### Calculated electron affinity, band gap and ionisation energy of films with (001) faces

Below, 9 films with (001) faces are listed together with their electron affinity, band gap and ionisation energy, which were obtained from HSE06@PBE calculations in GPAW 26.7.0. The crystal structures had been relaxed with r2SCAN before these calculations were made.

| crystal | crystal structure | film | electron affinity (eV) | band gap (eV) | ionisation energy (eV) |
|---|---|---|---|---|---|
| YN(001) | rock salt | 9.7 Å | 2.5 | 1.409 | 3.896 |
| PbTe(001) | rock salt | 12.9 Å | 3.4 | 1.438 | 4.812 |
| NaH(001) | rock salt | 7.2 Å | 0.8 | 4.066 | 4.880 |
| Pb4TeSe2S(001) | C2/m | 14.2 Å | 4.0 | 1.642 | 5.635 |
| CsI3(001) | Pnma | 15.1 Å | 3.8 | 2.765 | 6.590 |
| Ag2CO3(001) | P2_1/m | 4.9 Å | 4.0 | 2.897 | 6.854 |
| HfO2(001) | P2_1/c | 13.1 Å | 2.8 | 5.547 | 8.306 |
| SnO2(001) | Pbcn | 13.1 Å | 6.5 | 2.105 | 8.564 |
| ZnF2(001) | rutile | 6.3 Å | 3.7 | 6.280 | 10.018 |

Crystals with a larger band gap tend to have a higher ionisation energy as well. This tendency is not followed by NaH(001) and SnO2(001). Although NaH(001) has the larger band gap (4.066 eV, compared with 2.105 eV for SnO2(001)), its ionisation energy of 4.880 eV is lower than the 8.564 eV of SnO2(001).